# Comparing formation energy and lattice parameter a across crystals of space group P4/m that contain aluminium

For this part of the report we calculated the formation energy and lattice parameter a of 6 crystals of space group P4/m that contain aluminium using PBEsol in Quantum ESPRESSO, and the results are collected in the table. We did not need any calculation for the mean atomic mass, because it comes straight from the formula.

```json
[
  {"crystal": "Ta2Al3", "mean atomic mass (u)": 88.6, "formation energy (eV/atom)": -0.236, "a (Å)": 6.2738},
  {"crystal": "Al5CoRh4", "mean atomic mass (u)": 60.5, "formation energy (eV/atom)": -0.981, "a (Å)": 6.5776},
  {"crystal": "Al5NiRh4", "mean atomic mass (u)": 60.5, "formation energy (eV/atom)": -0.982, "a (Å)": 6.6049},
  {"crystal": "Al5Rh4Ru", "mean atomic mass (u)": 64.8, "formation energy (eV/atom)": -1.036, "a (Å)": 6.6328},
  {"crystal": "Al5PtRh4", "mean atomic mass (u)": 74.2, "formation energy (eV/atom)": -1.054, "a (Å)": 6.5046},
  {"crystal": "Al5Rh4Ir", "mean atomic mass (u)": 73.9, "formation energy (eV/atom)": -1.059, "a (Å)": 6.6540}
]
```

The lattice parameter a ranges from 6.2738 Å for Ta2Al3 up to 6.6540 Å for Al5Rh4Ir. Crystals with a higher formation energy mostly have a smaller lattice parameter a. One case that goes against this is Al5NiRh4 compared with Al5PtRh4. With a formation energy of -0.982 eV/atom against -1.054 eV/atom, Al5NiRh4 has the higher formation energy, but its lattice parameter a of 6.6049 Å is larger than the 6.5046 Å of Al5PtRh4.